Crystals that contain aluminium: density, effective electron mass, formation energy and volume per atom

For 8 crystals that contain aluminium we calculated the density, effective electron mass, formation energy and volume per atom with LDA in VASP 6.6.1. The values are set out in the following table.

| crystal | density (g/cm³) | electron mass (mₑ) | formation energy (eV/atom) | volume per atom (Å³) |
|---|---|---|---|---|
| AlGaInAs3 (Cm) | 5.06 | 0.042 | −0.3195 | 23.9 |
| AlIn3O6 (R3) | 6.89 | 0.221 | −2.2798 | 11.3 |
| YAlN2 (I4_1/amd) | 5.20 | 0.323 | −1.5809 | 11.5 |
| Al3GaAsP3 (R3m) | 3.21 | 0.334 | −0.5140 | 20.6 |
| GdAlO3 (P3m1) | 6.61 | 0.355 | −3.3247 | 11.7 |
| ScZnAlO4 (Imma) | 4.62 | 0.388 | −3.1182 | 10.3 |
| Ca2TaAlO6 (I4/m) | 5.92 | 1.248 | −3.5054 | 10.8 |
| Y3AlO6 (R-3) | 5.17 | 1.917 | −3.7144 | 12.5 |

For formation energy, the extremes are AlGaInAs3 at −0.3195 eV/atom and Y3AlO6 at −3.7144 eV/atom, the former being the highest and the latter the lowest in the table. Broadly, formation energy and effective electron mass move in opposite directions: where the formation energy is higher, the effective electron mass is usually smaller.

Al3GaAsP3 and AlIn3O6 are an exception: the formation energy of Al3GaAsP3 is higher (−0.5140 eV/atom against −2.2798 eV/atom), but its effective electron mass of 0.334 mₑ is larger than that of AlIn3O6 (0.221 mₑ). The 5 crystals that contain oxygen have a mean formation energy of −3.1885 eV/atom, against −0.8048 eV/atom for the remainder.